Worked example with crystals of space group P4_2/mmc: density, mean nearest-neighbour distance and formation energy

Below you will find 6 crystals of space group P4_2/mmc. Their density, mean nearest-neighbour distance and formation energy were calculated with SevenNet-l3i5, and SevenNet was the program used.

| crystal | density (g/cm³) | mean nearest-neighbour distance (Å) | formation energy (eV/atom) |
|---|---|---|---|
| TiH | 4.073 | 1.8654 | -0.3694 |
| CuO | 5.933 | 1.9546 | -0.5891 |
| ZrH | 5.782 | 2.0525 | -0.4176 |
| BaSrHfTiO6 | 6.672 | 2.1845 | -3.2262 |
| BaSrZrHfO6 | 6.621 | 2.2649 | -3.2894 |
| CoRu2Sn | 10.685 | 2.6350 | 0.1443 |

One trend stands out: when the density is higher, the mean nearest-neighbour distance is in most cases larger too. Not every pair follows it. Compare CuO and ZrH: the density of CuO is 5.933 g/cm³, that of ZrH is 5.782 g/cm³, but for the mean nearest-neighbour distance we find 1.9546 Å for CuO and 2.0525 Å for ZrH, so the mean nearest-neighbour distance of CuO is smaller. A quick scan shows that the density ranges from 4.073 g/cm³ for TiH up to 10.685 g/cm³ for CoRu2Sn.